The table below lists the volume per atom and band gap of 7 crystals of space group I-43m, as calculated with PBE in the unnamed code. Unlike the other columns, the mean atomic mass was not calculated but taken from the formula.

| crystal | volume per atom (Å³) | mean atomic mass (u) | band gap (eV) |
|---|---|---|---|
| Co | 11.088 | 58.9 | 0.000 |
| Na3SbS4 | 23.857 | 39.9 | 1.896 |
| Na3PSe4 | 25.169 | 52.0 | 1.146 |
| Na3TaSe4 | 26.650 | 70.7 | 1.645 |
| Cr | 11.880 | 52.0 | 0.000 |
| Na3SbSe4 | 27.078 | 63.3 | 0.978 |
| Na3NbSe4 | 26.485 | 59.7 | 1.286 |

The volume per atom ranges from 11.088 Å³ for Co to 27.078 Å³ for Na3SbSe4. As a rule, though not always, the crystals whose volume per atom is larger are also those whose mean atomic mass is higher. An exception is Na3SbS4: its volume per atom is larger than that of Co (23.857 Å³ against 11.088 Å³), yet its mean atomic mass is lower (39.9 u against 58.9 u). The mean volume per atom is 26.346 Å³ for the 4 crystals that contain selenium and 15.608 Å³ for the rest of the table.

The band gaps obtained with PBE are, in most cases, smaller than the measured ones.